### Calculated values of volume per atom and density of states near the Fermi level for crystals that contain lanthanum

The table lists the volume per atom and density of states near the Fermi level of 11 crystals that contain lanthanum, calculated with PBE in GPAW 26.7.0.

```
crystal     structure  volume per atom (Å³)  DOS within 0.2 eV of the Fermi level (states/eV per atom)
LaMnFe           Imma                17.663                                                       1.13
LaFe3Sn2       P6/mmm                19.502                                                       0.96
LaFe2P2        I4/mmm                16.036                                                       0.75
LaRh2Ge2       I4/mmm                19.035                                                       0.58
La2TiCoO6       Fm-3m                12.215                                                       0.50
RbLaAl2Ge2       Pmm2                26.668                                                       0.48
LaNiSi2          Cmcm                18.154                                                       0.44
LaPd2As2       I4/mmm                19.956                                                       0.34
La2AlRuO6      P4/mmm                11.861                                                       0.28
LaAu2Si2       I4/mmm                19.963                                                       0.28
La2MnFeO6       Fm-3m                11.864                                                       0.25
```

A comparison of the volume per atom with the density of states near the Fermi level revealed no systematic connection for these crystals. The 4 crystals that contain iron had a mean density of states near the Fermi level of 0.77 states/eV per atom, compared with 0.41 states/eV per atom for the remainder.